Formation energy and volume per atom in crystals of space group Pnma that contain silicon, calculated values

The table holds 8 crystals of space group Pnma that contain silicon. It lists their formation energy and volume per atom. SevenNet 0.13.0 was used to compute these with SevenNet-0.

| crystal | formation energy (eV/atom) | volume per atom (Å³) |
|---|---|---|
| Sr3SiO | -1.350 | 26.2 |
| TiNiSi | -0.885 | 13.2 |
| HfSi | -0.846 | 17.2 |
| Pd2Si | -0.684 | 14.6 |
| PtSi | -0.674 | 15.4 |
| Pt2Si | -0.645 | 15.2 |
| Ni2Si | -0.565 | 10.9 |
| NiSi | -0.516 | 12.2 |

Crystals with a larger volume per atom mostly have a lower formation energy. This is a tendency, not a strict rule. Compare PtSi with TiNiSi. The volume per atom is larger for PtSi, at 15.4 Å³ against 13.2 Å³. The formation energy of PtSi, -0.674 eV/atom, is nevertheless higher than that of TiNiSi, -0.885 eV/atom. NiSi has the highest formation energy in the table, at -0.516 eV/atom. Sr3SiO has the lowest, at -1.350 eV/atom.